Band gap, elastic constant C13 and minimum optical phonon frequency across crystals that contain arsenic

Here are 12 crystals that contain arsenic with their band gap, elastic constant C13 and minimum optical phonon frequency. These values come from PBE+D3(BJ) calculations run in CP2K. The mean atomic mass isn't a calculated result. It follows directly from the chemical formula.

| crystal | band gap (eV) | C13 (GPa) | mean atomic mass (u) | min. optical phonon at Γ (cm⁻¹) |
|---|---|---|---|---|
| Al2AsP (R3m) | 1.441 | 40.1 | 40.0 | 89 |
| AgAsS2 (R-3m) | 0.191 | 64.7 | 61.7 | 78 |
| Al4AsP3 (R3m) | 1.319 | 42.8 | 34.5 | 69 |
| Al2SbAs (R3m) | 0.486 | 31.1 | 62.7 | 58 |
| Al5As3P2 (R3m) | 1.438 | 39.4 | 42.2 | 55 |
| Al5Sb3As2 (I-4m2) | 0.912 | 44.6 | 65.0 | 54 |
| Al2SbAs (P3m1) | 0.334 | 28.6 | 62.7 | 54 |
| Al2GaSb2As (P3m1) | 0.000 | 28.9 | 73.7 | 45 |
| AlIn2As3 (P3m1) | 0.146 | 32.6 | 80.2 | 32 |
| Ga2In2Bi3As (R3m) | 0.000 | 23.6 | 133.9 | 25 |
| Hg2AsCl (P3m1) | 0.000 | 14.5 | 127.9 | 13 |
| LiAsO2 (R-3m) | 1.082 | 48.1 | 28.5 | -190 |

If you sort by elastic constant C13, AgAsS2 comes out on top with 64.7 GPa and Hg2AsCl at the bottom with 14.5 GPa. Looking down the columns, crystals with a higher elastic constant C13 usually show a lower mean atomic mass. Compare AgAsS2 with Al4AsP3. Although AgAsS2 has the higher elastic constant C13, 64.7 GPa against 42.8 GPa, its mean atomic mass of 61.7 u is higher than that of Al4AsP3, 34.5 u. One thing to watch: band gaps from PBE+D3(BJ) usually fall short of measured ones. In the phonon table, a negative frequency is how an imaginary frequency is reported. An imaginary mode tells you that the structure is not stable in this form.